## Crystals of two elements: mean nearest-neighbour distance, density and maximum zone-centre phonon frequency without LO shift

This table holds 14 crystals of two elements. Each row gives the mean nearest-neighbour distance, density and maximum zone-centre phonon frequency without LO shift, calculated with SevenNet-l3i5 in SevenNet.

\begin{tabular}{lrrr}
\hline
crystal & mean nearest-neighbour distance (Å) & density (g/cm³) & max. phonon at Γ, no LO shift (cm⁻¹) \\
\hline
MnAg (CsCl type) & 2.78 & 8.2 & 161 \\
LiRh (WC type) & 2.68 & 6.7 & 335 \\
Si7C9 (P3m1) & 1.76 & 3.1 & 1102 \\
MoP (NiAs type) & 2.46 & 7.3 & 404 \\
SiC (R-3m) & 1.77 & 2.9 & 860 \\
CoPt (CsCl type) & 2.60 & 15.5 & 196 \\
NiTe (NiAs type) & 2.65 & 8.4 & 228 \\
NaO (Immm) & 1.96 & 2.3 & 780 \\
AlPt (CsCl type) & 2.68 & 12.5 & 195 \\
ThB12 (Fm-3m) & 1.83 & 5.5 & 903 \\
ZnSe (P6\_3mc) & 2.49 & 5.1 & 214 \\
Nb2S5 (C2/m) & 2.34 & 2.7 & 426 \\
PtW2 (fluorite) & 2.63 & 16.7 & 131 \\
Cr3Si (Fm-3m) & 2.47 & 6.6 & 344 \\
\hline
\end{tabular}

- The mean nearest-neighbour distance ranges from 1.76 Å for Si7C9 to 2.78 Å for MnAg.
- Crystals with a larger mean nearest-neighbour distance mostly have a lower maximum zone-centre phonon frequency without LO shift.
- CoPt has a mean nearest-neighbour distance of 2.60 Å and a maximum zone-centre phonon frequency without LO shift of 196 cm⁻¹. LiRh has a larger mean nearest-neighbour distance, 2.68 Å. Its maximum zone-centre phonon frequency without LO shift, 335 cm⁻¹, is nonetheless higher. This pair goes against the trend.